# Crystals of space group I-4: elastic constant C44 and bulk modulus

We calculated the elastic constant C44 and bulk modulus of 12 crystals of space group I-4. The method was SevenNet-0, and the program was SevenNet 0.13.0. Some of these crystals exist only on paper. Calculations of this kind do not show whether all of them can be made.

<table>
<tr><th>crystal</th><th>C44 (GPa)</th><th>bulk modulus (GPa)</th></tr>
<tr><td>YTaGe2O8</td><td>53.21</td><td>193.9</td></tr>
<tr><td>Mg2SiSnN4</td><td>111.62</td><td>139.2</td></tr>
<tr><td>Si9Ge</td><td>52.40</td><td>89.1</td></tr>
<tr><td>BeMoO4</td><td>29.57</td><td>73.2</td></tr>
<tr><td>NiCu2PbS4</td><td>13.33</td><td>61.5</td></tr>
<tr><td>LiPbBO4</td><td>31.04</td><td>55.6</td></tr>
<tr><td>Ga2CuAgSe4</td><td>22.62</td><td>52.3</td></tr>
<tr><td>InCu2BTe4</td><td>17.00</td><td>51.8</td></tr>
<tr><td>Li2ZnSnS4</td><td>24.51</td><td>36.0</td></tr>
<tr><td>MgGa2Se4</td><td>24.64</td><td>33.3</td></tr>
<tr><td>SiGeO4</td><td>23.29</td><td>24.4</td></tr>
<tr><td>MgGa2Te4</td><td>14.90</td><td>21.9</td></tr>
</table>

Sorting by bulk modulus roughly sorts the crystals by elastic constant C44 as well. Where the bulk modulus is higher, the elastic constant C44 is usually higher. The trend does not hold for NiCu2PbS4 and MgGa2Se4. NiCu2PbS4 has a higher bulk modulus than MgGa2Se4 (61.5 GPa and 33.3 GPa). Its elastic constant C44 of 13.33 GPa is still lower than the 24.64 GPa of MgGa2Se4. Of all crystals listed, YTaGe2O8 has the highest bulk modulus (193.9 GPa). MgGa2Te4 has the lowest bulk modulus (21.9 GPa).